Electron affinity and band gap computed for films that contain oxygen

This table holds electron affinity and band gap for 20 films that contain oxygen, each obtained from HSE06 calculations run in the unnamed code.

| crystal | crystal structure | film | electron affinity (eV) | band gap (eV) |
|---|---|---|---|---|
| AlWO4(110) | C2/m | 14.5 Å | 4.12 | 2.0 |
| Ba4P2O(110) | Cmce | 16.2 Å | 1.30 | 1.5 |
| CaMoO4(101) | I4_1/a | 14.2 Å | 2.05 | 5.2 |
| Sr2SnO4(110) | Cmce | 13.0 Å | 2.25 | 4.0 |
| Sr2ZnCu2S2O2(100) | I4/mmm | 4.0 Å | 1.62 | 1.1 |
| ZnGeO3(001) | Pnma | 5.0 Å | 4.32 | 3.3 |
| CuScO2(11-20) | R-3m | 4.8 Å | 1.56 | 3.3 |
| NbBiO4(110) | Cmc2_1 | 11.3 Å | 3.45 | 3.9 |
| LaNbO4(110) | C2/c | 14.6 Å | 0.86 | 5.3 |
| Ba2Sn3O8(110) | C2/m | 5.7 Å | 2.24 | 3.6 |
| Bi2SeO6(110) | Ccce | 5.3 Å | 2.77 | 4.4 |
| Sr2ScBiO6(11-20) | R-3 | 8.7 Å | 4.09 | 2.8 |
| LaBiTeO2(100) | I4mm | 8.1 Å | 2.11 | 2.1 |
| SrCoGe2O6(001) | C2/c | 5.3 Å | 2.89 | 3.8 |
| Ba2ZrO4(100) | I4/mmm | 6.3 Å | 1.08 | 3.3 |
| ScZrTaO6(100) | P4_2nm | 9.6 Å | 3.56 | 5.2 |
| HfO2(100) | P2_1/c | 15.1 Å | 2.92 | 5.3 |
| TeO2(100) | P2_12_12_1 | 4.3 Å | 2.01 | 4.8 |
| MgVO3(110) | Cmcm | 4.7 Å | 2.31 | 3.7 |
| YTaO4(110) | C2/c | 4.7 Å | 1.57 | 5.8 |

The electron affinity ranges from 0.86 eV for LaNbO4(110) to 4.32 eV for ZnGeO3(001). Knowing the band gap of an entry says little about its electron affinity in this table.

A pair close in band gap is LaNbO4(110) and ScZrTaO6(100) (5.3 eV, 5.2 eV). Their electron affinities are 0.86 eV and 3.56 eV. Mean electron affinity: 1.54 eV for the 3 entries that contain barium, 2.62 eV for the rest.